Here we consider 10 crystals of three elements and report their elastic constant C12, minimum optical phonon frequency and longitudinal speed of sound, which were calculated at the PBEsol level with VASP 6.6.1.

| crystal | structure | C12 (GPa) | min. optical phonon at Γ (cm⁻¹) | longitudinal speed of sound (km/s) |
|---|---|---|---|---|
| TiWN2 | P-6m2 | 208 | 227 | 7.77 |
| ScAlO3 | R-3 | 165 | 206 | 8.57 |
| CdSnO3 | R-3 | 138 | 104 | 5.37 |
| ZrCuPb2 | P4/nmm | 71 | 30 | 3.43 |
| GaCuTe2 | I-42d | 45 | 55 | 3.90 |
| In4BiP3 | I-42m | 44 | 43 | 4.01 |
| ZnHgS2 | P-4m2 | 39 | 40 | 4.02 |
| KMnH3 | cubic perovskite | 29 | 190 | 5.91 |
| RbSnAs | P6_3mc | 18 | 35 | 3.24 |
| NbAg3S4 | P-43m | 11 | 50 | 3.37 |

A higher minimum optical phonon frequency generally goes along with a higher longitudinal speed of sound in this set. Among the departures from this tendency is GaCuTe2. Its minimum optical phonon frequency of 55 cm⁻¹ exceeds the 40 cm⁻¹ of ZnHgS2, whereas its longitudinal speed of sound (3.90 km/s) is lower than the 4.02 km/s found for ZnHgS2. Among these crystals, TiWN2 has the highest minimum optical phonon frequency, at 227 cm⁻¹, while ZrCuPb2 has the lowest, at 30 cm⁻¹.